# Table of calculated minimum direct gap, ionisation energy and electron affinity: sheets that contain platinum

For 6 sheets that contain platinum, the minimum direct gap, ionisation energy and electron affinity were calculated with LDA using PySCF 2.15.1, and the results are given in the table. The crystal structures had previously been relaxed with PBE+D3(BJ).

<table>
<tr><th>crystal</th><th>form</th><th>minimum direct gap (eV)</th><th>ionisation energy (eV)</th><th>electron affinity (eV)</th></tr>
<tr><td>PdPtS4</td><td>single layer</td><td>1.202</td><td>6.24</td><td>5.1</td></tr>
<tr><td>PtSnS4</td><td>3 layers</td><td>1.277</td><td>5.98</td><td>5.0</td></tr>
<tr><td>Pt3SnS8</td><td>2 layers</td><td>1.177</td><td>5.79</td><td>4.9</td></tr>
<tr><td>PtSe2</td><td>turned 180°, Se over Se</td><td>1.035</td><td>5.54</td><td>4.7</td></tr>
<tr><td>PtSnSe4</td><td>2 layers</td><td>0.725</td><td>5.45</td><td>4.9</td></tr>
<tr><td>PtS2</td><td>5 layers</td><td>0.869</td><td>5.14</td><td>4.9</td></tr>
</table>

The minimum direct gap is largest for PtSnS4 (1.277 eV) and smallest for PtSnSe4 (0.725 eV). Crystals with a higher ionisation energy tend to have a larger minimum direct gap as well. One deviation is seen for PdPtS4 compared with PtSnS4: the ionisation energy is higher for PdPtS4 (6.24 eV) than for PtSnS4 (5.98 eV), whereas the minimum direct gap of PdPtS4 (1.202 eV) is smaller than that of PtSnS4 (1.277 eV).